The data set covers 11 crystals with the fluorite structure. Their minimum direct gap and lattice parameter a are computed values, from LDA calculations run in GPAW. Mean atomic mass depends only on the formula, so it is listed as given rather than computed.

\begin{tabular}{lrrr}
\hline
crystal & minimum direct gap (eV) & a (Å) & mean atomic mass (u) \\
\hline
BeF2 & 7.824 & 4.47 & 15.67 \\
SiO2 & 1.798 & 4.52 & 20.03 \\
TiO2 & 1.816 & 4.74 & 26.62 \\
HfO2 & 3.696 & 5.00 & 70.16 \\
ZrO2 & 3.834 & 5.01 & 41.07 \\
SnO2 & 1.943 & 5.02 & 50.24 \\
CdF2 & 3.332 & 5.29 & 50.14 \\
CeO2 & 2.073 & 5.37 & 57.37 \\
SrF2 & 7.046 & 5.66 & 41.87 \\
SnF2 & 3.248 & 5.71 & 52.24 \\
PbF2 & 4.330 & 5.80 & 81.73 \\
\hline
\end{tabular}

The largest lattice parameter a in the table belongs to PbF2 (5.80 Å), and the smallest to BeF2 (4.47 Å). In most cases, the entries with a higher mean atomic mass are also those with a larger lattice parameter a. The trend does not hold for HfO2 and SrF2. Although HfO2 has the higher mean atomic mass of the two (70.16 u versus 41.87 u), its lattice parameter a of 5.00 Å is smaller than that of SrF2 (5.66 Å). The mean lattice parameter a is 4.94 Å for the 6 crystals that contain oxygen and 5.39 Å for those that do not.